Calculated work function, density of states near the Fermi level and net spin moment per atom, films that contain silver

6 films that contain silver, each with its work function, density of states near the Fermi level and net spin moment per atom. The numbers come from my PBE calculations in SIESTA 5.4.2. The structures were relaxed beforehand with PBEsol.

```
crystal          crystal structure                     film  work function (eV)  DOS within 0.2 eV of the Fermi level (states/eV per atom)  net moment per atom (μB)
NiAg(110)                CsCl type                   17.0 Å               4.529                                                        1.3                     0.158
CoAg(11-20)                   R-3m                    5.3 Å               3.977                                                        1.1                     0.899
CoAgIr(100)                   Imm2                    5.4 Å               4.006                                                        1.1                     1.024
CoNiAg4Sn2(100)                  –   9 Å, Co at the surface               4.385                                                        0.8                     0.168
TiAg2Au(110)                P4/mmm                    4.8 Å               4.038                                                        0.7                     0.362
Ta5Co9Ag6(0001)                  –  10 Å, Ag at the surface               4.939                                                        0.7                     0.104
```

Crystals with a larger work function mostly have a smaller net spin moment per atom. One exception: CoAgIr(100) has a larger work function than CoAg(11-20), 4.006 eV against 3.977 eV, but its net spin moment per atom is larger, 1.024 μB against 0.899 μB.